# Estimated Vickers hardness, Poisson's ratio and mean nearest-neighbour distance of crystals that contain arsenic

For 8 crystals that contain arsenic I computed the estimated Vickers hardness, Poisson's ratio and mean nearest-neighbour distance with PW91 in VASP, and the results are collected in the table below.

```
crystal	structure	estimated Vickers hardness (GPa)	Poisson's ratio	mean nearest-neighbour distance (Å)
InAs	zinc blende	3.7	0.28	2.679
AlAs	wurtzite	5.9	0.26	2.479
AlAs	zinc blende	6.0	0.25	2.481
AlGa2As3	I-4m2	6.1	0.24	2.483
GaAs	wurtzite	6.0	0.23	2.484
GaAs	zinc blende	6.1	0.23	2.489
AlB2As3	I-4m2	11.3	0.20	2.184
BAs	zinc blende	18.8	0.14	2.087
```

On the whole, a higher Poisson's ratio goes along with a lower estimated Vickers hardness in this set. This does not hold for AlGa2As3 and GaAs (wurtzite): the Poisson's ratio of AlGa2As3 is higher (0.24 compared with 0.23), but its estimated Vickers hardness is higher, 6.1 GPa against 6.0 GPa. Looking at the Poisson's ratio, the extremes are InAs at 0.28 and BAs at 0.14.